Crystals of space group Cm: effective hole mass and band gap

Calculations with PBE in VASP supplied the effective hole mass and band gap shown for the 7 crystals of space group Cm in this table.

| crystal | hole mass (mₑ) | band gap (eV) |
|---|---|---|
| Al2GaB3As6 | 0.23 | 0.3 |
| Ge4SnTe4S | 0.16 | 0.4 |
| Al3In2As4P | 0.40 | 0.8 |
| Si6GeSnC8 | 0.55 | 0.8 |
| MnZn5Te4Se2 | 0.23 | 0.9 |
| ZrHf2SiS8 | 1.43 | 1.1 |
| ZrSi2SnSO7 | 1.38 | 1.7 |

There is a broad tendency for the band gap to follow the effective hole mass, so that a larger effective hole mass mostly comes with a larger band gap. Among the crystals that break the pattern are Al3In2As4P and MnZn5Te4Se2, where a larger effective hole mass for Al3In2As4P (0.40 mₑ against 0.23 mₑ) goes with a smaller band gap (0.8 eV against 0.9 eV). The calculations leave open whether all of these crystals can be prepared, and some of them exist only as computed structures.